Listed below are the change in volume per atom and distance to the site's neighbours of 14 point defects in crystals that contain cadmium. All values were calculated with SevenNet-0 using SevenNet.

```
crystal     crystal structure                                                               defect  change in volume (%)  mean distance to neighbours (Å)
Mg2ZnCdO4                  Cm                                           La-doped, cell of 32 atoms                 4.500                            2.289
Mg2Zn2CdO5                 Cm                                                              16.7% Y                 3.943                            2.166
Mg2ZnCdS4               I-42m  Sb-doped, +1.2% biaxial strain in the (001) plane, cell of 32 atoms                 2.566                            2.686
Cd4TeS3                 P-43m                                           Br-doped, cell of 32 atoms                 1.637                            2.973
ZnCdSe2                  P3m1                                            I-doped, cell of 36 atoms                 1.438                            2.908
CdAl2O4                spinel                                           Tl-doped, cell of 28 atoms                 1.408                            2.182
SrCdPI                   Pmm2                                           Hg-doped, cell of 32 atoms                 1.094                            2.417
Cd2Sn2Sb3P                 C2                                                             8.33% Bi                 1.086                            2.973
CdTe                     Imm2    Sb-doped, +1% biaxial strain in the (110) plane, cell of 32 atoms                 0.029                            2.771
Cd3Ni3S4                   Pm                                                              12.5% P                −0.088                            2.126
VCdAgO4                  Pnma                                           Cu-doped, cell of 28 atoms                −1.281                            2.186
Y2CdP2Br2                 R3m                                                               25% Se                −2.250                            2.912
Cd2TeSe                   R3m                                                                25% P                −3.372                            2.525
CdHg5S6                    Pm                                                               20% Al                −3.520                            2.352
```

No clear relation between the change in volume per atom and the distance to the site's neighbours is seen in this table. For the 3 crystals that contain magnesium, the change in volume per atom averages 3.670 %. The remaining crystals average −0.347 %.